## Crystals of three elements, calculated transverse speed of sound, bulk modulus, longitudinal speed of sound and Poisson's ratio

Listed here are 9 crystals of three elements with their transverse speed of sound, bulk modulus, longitudinal speed of sound and Poisson's ratio. I obtained every value from PET-OMAD-S calculations run in UPET 0.3.1.

| crystal | structure | transverse speed of sound (km/s) | bulk modulus (GPa) | longitudinal speed of sound (km/s) | Poisson's ratio |
|---|---|---|---|---|---|
| Cu2AgRu | P3m1 | 2.22 | 173.5 | 4.81 | 0.3646 |
| BPS4 | I-4 | 3.52 | 42.9 | 5.79 | 0.2071 |
| CdGeO3 | R-3 | 2.79 | 163.3 | 5.86 | 0.3540 |
| La2AlSi | Amm2 | 2.03 | 58.8 | 4.10 | 0.3374 |
| Cd8Se5S3 | P2/m | 2.18 | 73.3 | 4.15 | 0.3087 |
| YVO4 | I4_1/amd | 3.39 | 133.4 | 6.81 | 0.3349 |
| WGeO4 | I4_1md | 3.32 | 135.1 | 5.57 | 0.2244 |
| CaClF | P4/nmm | 3.08 | 58.1 | 5.58 | 0.2809 |
| SrAl2P2 | P6_3/mmc | 3.85 | 64.7 | 6.42 | 0.2176 |

Cu2AgRu has the highest Poisson's ratio in the table, at 0.3646, and BPS4 the lowest, at 0.2071. Crystals with a higher transverse speed of sound mostly have a lower Poisson's ratio. Cu2AgRu and La2AlSi go against this: Cu2AgRu has the higher transverse speed of sound of the two (2.22 km/s against 2.03 km/s), yet its Poisson's ratio is higher (0.3646 against 0.3374).